Mean nearest-neighbour distance and density in a set of crystals of space group R-3m that contain oxygen

To get a feel for how such data can be read, we start from a table of 9 crystals of space group R-3m that contain oxygen. Their mean nearest-neighbour distance and density were calculated with PET-OMat-S in UPET 0.3.1. The mean atomic mass is listed only for comparison, since it can be found from the formula without any calculation.

```
crystal  mean nearest-neighbour distance (Å)  density (g/cm³)  mean atomic mass (u)
NaCrO2                                2.1364              4.1                    27
NaFeO2                                2.1558              4.2                    28
YOF                                   2.3328              5.1                    41
GaCuO2                                1.9055              6.0                    41
InFe2O4                               2.0304              5.5                    42
ScAgO2                                2.1002              5.4                    46
HfTiO4                                2.1117              7.9                    48
GaInO2                                2.0979              6.8                    54
ZrHfO4                                2.1987              8.4                    56
```

If we sort the table by mean nearest-neighbour distance, YOF comes out on top with 2.3328 Å, and GaCuO2 sits at the bottom with 1.9055 Å. The density and the mean nearest-neighbour distance do not seem to follow each other in any clear way for the crystals listed.